# Table of minimum direct gaps for crystals of three elements

This page collects the calculated minimum direct gaps of 13 crystals of three elements, obtained with LAK in VASP 6.6.1. Before these calculations, the crystal structures had been relaxed with PBE. Mean atomic masses come from the formulas, not from the calculations.

| crystal | mean atomic mass (u) | minimum direct gap (eV) |
|---|---|---|
| GaAl3N4 (P3m1) | 25.8 | 4.133 |
| NbAlO4 (I4_1/a) | 30.6 | 3.558 |
| TaVO5 (C2/m) | 44.6 | 2.079 |
| TaNbO5 (Pmc2_1) | 50.6 | 3.222 |
| SrSnO3 (cubic perovskite) | 50.9 | 3.021 |
| HfGeO4 (I4_1/a) | 52.5 | 5.173 |
| Y2GeS4 (I-4m2) | 54.1 | 1.746 |
| LuNbO4 (P2_1) | 55.3 | 3.466 |
| Mg3Te2S (I-4m2) | 60.0 | 2.879 |
| CoSbS (P2_13) | 70.9 | 1.097 |
| GaInAs2 (Pmc2_1) | 83.6 | 0.504 |
| Cd3Se2S (Cmc2_1) | 87.9 | 1.400 |
| AlGa3Sb4 (P-43m) | 90.4 | 0.681 |

- On the whole, the minimum direct gap is smaller where the mean atomic mass is higher.
- LuNbO4 and TaVO5 are an exception. With 55.3 u against 44.6 u, LuNbO4 has the higher mean atomic mass, yet its minimum direct gap of 3.466 eV is larger than the 2.079 eV of TaVO5.
- HfGeO4 also deviates. Its mean atomic mass of 52.5 u is higher than the 30.6 u of NbAlO4, but its minimum direct gap of 5.173 eV is larger than the 3.558 eV of NbAlO4.
- Of all entries, HfGeO4 has the largest minimum direct gap (5.173 eV) and GaInAs2 the smallest minimum direct gap (0.504 eV).
- Averaged over the 6 crystals that contain oxygen, the minimum direct gap is 3.420 eV. For the others it is 1.777 eV.